We use VASP 6.6.1 to calculate, with PBEsol, the static permittivity and band gap of 7 crystals that contain scandium. The table collects the results.

```
crystal	structure	static relative permittivity	band gap (eV)
LaScBr4Cl2	Pm	9.6	2.28
ScAlB2N4	P-42m	15.5	2.02
Sc2Al3GaN6	C2/m	32.5	1.63
Sc2GeSnO7	Cm	14.4	3.51
Sc3Zn2GaO8	R-3m	15.5	2.91
Sr2ScNbO6	Amm2	57.8	1.58
ScGaO3	P3m1	25.0	2.72
```

On the whole, the crystals with the higher static permittivity have the smaller band gap. The tendency fails for Sc3Zn2GaO8 against LaScBr4Cl2: the static permittivity of Sc3Zn2GaO8 is higher (15.5 versus 9.6), and still its band gap is larger (2.91 eV versus 2.28 eV).

Sc2GeSnO7 has the largest band gap in the table, 3.51 eV, and Sr2ScNbO6 has the smallest band gap, 1.58 eV. If we take the 4 crystals that contain oxygen, their band gap averages 2.68 eV. The rest average 1.98 eV.

As a rule, PBEsol underestimates band gaps compared with measurement.